### Calculated gap between filled and empty levels and defect formation energy of point defects in crystals that contain tellurium

For 15 point defects in crystals that contain tellurium I computed gap between filled and empty levels and defect formation energy at the PBE level in GPAW 26.7.0. The table gives the values.

| crystal | crystal structure | defect | gap between filled and empty levels (eV) | defect formation energy (eV) |
|---|---|---|---|---|
| ZnTe | wurtzite | Te vacancy, cell of 35 atoms | 1.25 | 2.0 |
| MoTeS | – | Te-on-S antisite, sheet, cell of 36 atoms | 1.13 | 0.6 |
| MoTe2 | – | Te vacancy, sheet, cell of 35 atoms | 0.82 | 2.4 |
| ZnHgTeSe | R3m | Hg interstitial, cell of 29 atoms | 0.55 | 1.2 |
| GeTe | R3m | O interstitial, cell of 33 atoms | 0.44 | -0.5 |
| Zn3HgTe4 | P3m1 | Hg-on-Zn antisite (site 1 of 3), cell of 32 atoms | 0.29 | 0.6 |
| Cd5Te3Se2 | Cm | Cd-on-Te antisite (site 3 of 3), cell of 30 atoms | 0.23 | 2.8 |
| Bi3SbTe6 | – | Te vacancy (site 3 of 6), sheet, cell of 19 atoms | 0.19 | 1.7 |
| HgCdTe2 | R3m | Te-on-Cd antisite, cell of 28 atoms | 0.00 | 2.1 |
| ReTeS | F-43m | Te vacancy, cell of 23 atoms | 0.00 | 2.3 |
| MgZn3Te4 | P-43m | H interstitial, cell of 33 atoms | 0.00 | 1.7 |
| Ge2SnTe3 | Cm | Ge vacancy (site 1 of 2), cell of 23 atoms | 0.00 | 0.5 |
| Ga7Te10 | R32 | Te vacancy (site 3 of 5), cell of 33 atoms | 0.00 | 1.5 |
| GaSb3Te2Se4 | – | Te-on-Sb antisite (next to 6 Se), sheet, cell of 20 atoms | 0.00 | 1.1 |
| LiSbTe2 | R-3m | Sb-on-Te antisite, −1% biaxial strain in the (0001) plane, cell of 28 atoms | 0.00 | 0.9 |

I see no clear relation between the defect formation energy and the gap between filled and empty levels in this table. The pure elements serve as the source and sink of exchanged atoms, and the defects are neutral.